What follows is a table of 9 films that contain oxygen together with their electron affinity, minimum direct gap, mean nearest-neighbour distance and ionisation energy. The values are not measured but calculated, using PBE as implemented in CP2K.

```
crystal         crystal structure                     film  electron affinity (eV)  minimum direct gap (eV)  mean nearest-neighbour distance (Å)  ionisation energy (eV)
CaO(001)                        –  14 Å, Ca at the surface                   0.654                    3.311                               2.3881                   3.965
ZrHfSe2O2(010)                  –   7 Å, Se at the surface                   4.356                    0.303                               2.2353                   4.587
In2O3(0001)                  R-3c                   12.1 Å                   5.275                    1.107                               2.1240                   6.382
ZrO2(001)                  rutile                    4.8 Å                   2.190                    2.540                               2.0203                   4.722
YTaO4(100)                  I-4m2                    8.0 Å                   2.844                    4.101                               1.9687                   6.510
GeSnO4(001)                  P2/c                    7.6 Å                   6.519                    0.769                               1.8984                   7.288
TiO2(010)                    Pbca                   13.9 Å                   5.532                    2.211                               1.8783                   7.742
Al2O3(0001)                  R-3c                   13.0 Å                   1.566                    5.026                               1.8274                   6.591
ZrSiO4(001)                I4_1/a                    5.3 Å                   3.476                    4.024                               1.7427                   7.479
```

Among these crystals the electron affinity is largest for GeSnO4(001), at 6.519 eV, and smallest for CaO(001), at 0.654 eV. A tendency can be seen between the two properties, in that a larger electron affinity usually comes with a smaller minimum direct gap. Compare YTaO4(100) and CaO(001). Although the electron affinity of YTaO4(100) is larger (2.844 eV against 0.654 eV), its minimum direct gap (4.101 eV) is larger than the 3.311 eV of CaO(001). Another departure occurs between TiO2(010) and ZrHfSe2O2(010). Here TiO2(010) combines the larger electron affinity, 5.532 eV as against 4.356 eV, with a minimum direct gap of 2.211 eV that is larger than that of ZrHfSe2O2(010) (0.303 eV).